Calculated formation energy and mean nearest-neighbour distance for 11 crystals of four elements follow. Method: PBEsol, program: VASP 6.6.1.

```
crystal,formation energy (eV/atom),mean nearest-neighbour distance (Å)
ZrHf2Ti2O10 (R3m),-3.306,2.09
KNb2AlO6 (I-42m),-2.342,2.02
Cs2KGaCl6 (F-43m),-1.637,2.75
HfTa2CN2 (P-3m1),-1.268,2.21
Zr2TiMoN2 (Amm2),-1.201,2.11
LiAgAsCl (Pmmn),-0.652,2.48
FeCo8Se3S5 (I4mm),-0.470,2.19
GaCuTeS (R3m),-0.345,2.34
ZnHg3Te2S2 (P3m1),-0.214,2.53
Ta2Al8NiCu (P4/mmm),-0.041,2.62
SiGe5Sn3C9 (P31m),0.505,1.98
```

Of all entries, Cs2KGaCl6 shows the largest mean nearest-neighbour distance (2.75 Å) and SiGe5Sn3C9 the smallest (1.98 Å). The table gives no clear connection between mean nearest-neighbour distance and formation energy. Calculations like these say nothing about synthesis. Some of the crystals listed exist only on paper.